Formation energy, band gap, density and volume per atom of crystals that contain barium: calculated values

In the table that follows, 10 crystals that contain barium are listed together with their formation energy, band gap, density and volume per atom. These values were not measured but calculated, with PBEsol in Quantum ESPRESSO.

```
crystal,structure,formation energy (eV/atom),band gap (eV),density (g/cm³),volume per atom (Å³)
RbBaI3,Pnma,-1.88,3.56,4.451,45.03
Ba2TiNbSe6,P-3m1,-1.44,0.00,5.897,25.04
Ba4SiGe3O12,P1,-2.51,3.70,4.950,16.56
Ba4HfSnPb2O12,I4/mmm,-2.33,0.56,8.090,14.91
Ba3TaRhO7,I4mm,-2.53,0.00,7.614,14.68
Ba2Ca2Cu3HgO8,P4/mmm,-1.78,0.00,6.208,14.61
BaZrNbPbO6,P4/nmm,-2.72,0.00,7.466,13.89
Ba2ZrNb3Pb2O12,I4mm,-2.62,0.00,7.620,13.63
BaTaO3,cubic perovskite,-2.99,0.00,8.978,13.55
BaSrLa2Cu2B2O10,P4,-2.55,0.00,5.983,12.51
```

The values of the volume per atom spanned the range between BaSrLa2Cu2B2O10, with 12.51 Å³, and RbBaI3, with 45.03 Å³. The formation energy and the volume per atom went largely together: a higher formation energy usually came with a larger volume per atom. An exception was found in Ba2Ca2Cu3HgO8 and Ba4SiGe3O12. Although the formation energy was higher for Ba2Ca2Cu3HgO8 (-1.78 eV/atom) than for Ba4SiGe3O12 (-2.51 eV/atom), the volume per atom of Ba2Ca2Cu3HgO8 was smaller: 14.61 Å³ against 16.56 Å³.

Band gaps calculated with PBEsol are usually smaller than measured ones. Not all of these crystals were necessarily possible to make. The calculations did not decide this, and some existed only on paper.